Table of electron affinity, band gap and ionisation energy for films with (11-20) faces that contain chlorine

HSE06@PBE calculations in GPAW give the electron affinity, band gap and ionisation energy of the 11 films with (11-20) faces that contain chlorine listed here. Before these calculations, all structures had been relaxed with PBE.

| crystal | crystal structure | film | electron affinity (eV) | band gap (eV) | ionisation energy (eV) |
|---|---|---|---|---|---|
| KNaCl2(11-20) | R-3m | 4.3 Å | 1.44 | 5.8 | 7.26 |
| Sr2IBrCl2(11-20) | R3m | 7.2 Å | 1.83 | 4.7 | 6.49 |
| Ca2ClF3(11-20) | R3m | 7.8 Å | 1.24 | 6.5 | 7.75 |
| K2NaCl3(11-20) | P-3m1 | 6.5 Å | 1.44 | 5.4 | 6.80 |
| CaHCl(11-20) | P6_3/mmc | 3.8 Å | 1.78 | 4.6 | 6.39 |
| Mg2PCl(11-20) | P3m1 | 7.9 Å | 3.20 | 2.3 | 5.49 |
| CaClF(11-20) | P6_3/mmc | 5.9 Å | 1.55 | 6.4 | 7.95 |
| LiYNCl(11-20) | R3m | 7.0 Å | 1.50 | 2.9 | 4.39 |
| LiCl(11-20) | wurtzite | 13.7 Å | 1.49 | 7.1 | 8.60 |
| RbClO3(11-20) | R3m | 12.1 Å | 0.84 | 6.6 | 7.46 |
| Ca2NCl(11-20) | P-3m1 | 5.4 Å | 1.99 | 1.3 | 3.29 |

LiCl(11-20) has the largest band gap, 7.1 eV, and Ca2NCl(11-20) the smallest, 1.3 eV. In most cases, the crystals with the larger band gap also have the higher ionisation energy. Compare RbClO3(11-20) with CaClF(11-20): band gap 6.6 eV against 6.4 eV, ionisation energy 7.46 eV against 7.95 eV. The band gap of RbClO3(11-20) is larger, and still its ionisation energy is lower.